Crystals that contain oxygen and their calculated band gap, minimum optical phonon frequency and volume per atom

The table below lists the band gap, minimum optical phonon frequency and volume per atom of 9 crystals that contain oxygen, as calculated with HSE06+D3(BJ) in the unnamed code.

```
crystal   structure  band gap (eV)  min. optical phonon at Γ (cm⁻¹)  volume per atom (Å³)
SiO2      CdI2 type           8.63                              576                   9.1
HfO2      CdI2 type           6.12                              295                  13.6
SiGeO4       I4_1/a           5.55                               85                  10.9
H5C5N3O         P-1           3.77                               56                   9.6
H4C4NO         C2/c           3.62                               59                   9.3
GaInO3       Cmc2_1           3.40                               73                  12.2
H4C9N2O        C2/m           2.85                               47                   9.8
H10C15O2        P-1           2.53                               36                   9.4
PH2C8OF3        P-1           2.15                               30                  12.1
```

The highest minimum optical phonon frequency in the table belongs to SiO2 (576 cm⁻¹), the lowest to PH2C8OF3 (30 cm⁻¹). In most cases, the crystals whose band gap is larger are also those whose minimum optical phonon frequency is higher. The tendency does not hold in every case. Compare H5C5N3O and GaInO3: the former has the larger band gap (3.77 eV against 3.40 eV), but its minimum optical phonon frequency is lower (56 cm⁻¹ against 73 cm⁻¹). Grouping the table, we obtain a mean minimum optical phonon frequency of 46 cm⁻¹ for the 5 crystals that contain carbon and of 257 cm⁻¹ for all others.